## Density of states near the Fermi level and substitution energy of point defects in crystals that contain palladium

The table lists density of states near the Fermi level and substitution energy for 8 point defects in crystals that contain palladium, all calculated at the r2SCAN level with GPAW.

```
crystal,crystal structure,defect,DOS within 0.4 eV of the Fermi level (states/eV per atom),substitution energy (eV)
PdPtGe,P-62m,"Ga-doped, cell of 27 atoms",0.26,-0.40
CaPd2Si2,I4/mmm,"As-doped, cell of 25 atoms",0.47,-0.19
PdTe2,CdI2 type,"Br-doped, cell of 27 atoms",0.45,-0.14
Pd,fcc,"Pt-doped, cell of 27 atoms",1.74,-0.11
PdAs2,Pa-3,"P-doped, cell of 24 atoms",0.20,0.00
PdSe2,Pa-3,"Ag-doped, cell of 24 atoms",0.53,0.48
Al3Pd2,P-3m1,"Cd-doped, cell of 30 atoms",0.25,1.26
FePdSi4,R-3m,"Ag-doped, cell of 24 atoms",0.31,2.08
```

Of all entries, Pt-doped Pd has the highest density of states near the Fermi level (1.74 states/eV per atom) and P-doped PdAs2 the lowest (0.20 states/eV per atom). Here the substitution energy gives no useful hint about the density of states near the Fermi level.